For 8 crystals that contain germanium, the density, volume per atom and band gap were calculated with PBE+D3, using Quantum ESPRESSO 7.5, and are collected in the table that follows. Unlike the other columns, the mean atomic mass is not calculated but obtained from the formula of each crystal.

| crystal | mean atomic mass (u) | density (g/cm³) | volume per atom (Å³) | band gap (eV) |
|---|---|---|---|---|
| GeO2 (fluorite) | 35 | 6.24 | 9.28 | 0.00 |
| GeS2 (P4_2/nmc) | 46 | 3.31 | 22.85 | 1.03 |
| GeO2 (rutile) | 35 | 6.01 | 9.63 | 1.39 |
| Ge2CO2 (I-4m2) | 38 | 5.07 | 12.39 | 1.45 |
| GeSiC2 (P-4m2) | 31 | 4.62 | 11.20 | 1.51 |
| GeO2 (I4_1/amd) | 35 | 5.41 | 10.70 | 2.21 |
| Na2ZnGeO4 (C222_1) | 31 | 3.77 | 13.66 | 2.67 |
| GeO2 (P3_121) | 35 | 4.19 | 13.82 | 3.31 |

A larger volume per atom is generally accompanied by a lower density in this table. Consider, as a counterexample, Ge2CO2 and GeSiC2. The volume per atom is 12.39 Å³ for Ge2CO2 and 11.20 Å³ for GeSiC2, whereas the density is 5.07 g/cm³ and 4.62 g/cm³, so the density of Ge2CO2 is higher despite its larger volume per atom. Ge2CO2 is the denser of the two, although it has the larger volume per atom. The reason is that its atoms are heavier on average, 38 u against 31 u for GeSiC2. Since density is the mean atomic mass divided by the volume per atom, this accounts fully for the difference. The density is highest for GeO2 (fluorite), which reaches 6.24 g/cm³, and lowest for GeS2, which has 3.31 g/cm³.